Calculated maximum instantaneous d-shell moment, maximum lasting d-shell moment and quasiparticle mass enhancement for crystals that contain nitrogen

Below you'll find maximum instantaneous d-shell moment, maximum lasting d-shell moment and quasiparticle mass enhancement of 10 crystals that contain nitrogen, as calculated with PBEsol+DMFT in w2dynamics. Structures came from an earlier relaxation with r2SCAN. The calculations assume a paramagnet at 600 K. Unlike the other columns, the mean atomic mass follows from the formula alone.

| crystal | max. instantaneous moment of a d shell (μB) | mean atomic mass (u) | max. lasting moment of a d shell (μB) | mass enhancement |
|---|---|---|---|---|
| V6CN2 (P-31m) | 1.80 | 38.4 | 0.126 | 1.275 |
| Ti3AlN4 (Pm-3m) | 1.43 | 28.3 | 0.092 | 1.224 |
| TaCrN (P4/nmm) | 1.87 | 82.3 | 0.017 | 1.196 |
| ZrTaVN3 (P-6) | 1.72 | 60.9 | 0.209 | 1.181 |
| Ti2SiN (P6_3/mmc) | 1.56 | 34.5 | 0.078 | 1.147 |
| Ta2CrRuN2 (P4mm) | 2.20 | 90.5 | 1.071 | 1.752 |
| Ti3NO2 (P-3m1) | 1.61 | 31.6 | 0.418 | 1.430 |
| V2InN (P6_3/mmc) | 1.87 | 57.7 | 0.302 | 1.377 |
| WMo3N4 (P-6m2) | 1.70 | 66.0 | 0.097 | 1.088 |
| Nb4N3 (I4/mmm) | 1.63 | 59.1 | 0.088 | 1.100 |

The largest maximum instantaneous d-shell moment in the table belongs to Ta2CrRuN2 at 2.20 μB, and the smallest to Ti3AlN4 at 1.43 μB. Crystals with a larger maximum instantaneous d-shell moment mostly have a higher mean atomic mass as well, though not in every case. Against the tendency, V2InN and WMo3N4 stand the other way round in mean atomic mass: V2InN has the larger maximum instantaneous d-shell moment (1.87 μB vs. 1.70 μB), but a mean atomic mass of 57.7 u, which is lower than 66.0 u. Ti3NO2 and Nb4N3 have nearly the same maximum instantaneous d-shell moment (1.61 μB and 1.63 μB), yet their mean atomic mass differs clearly, 31.6 u against 59.1 u.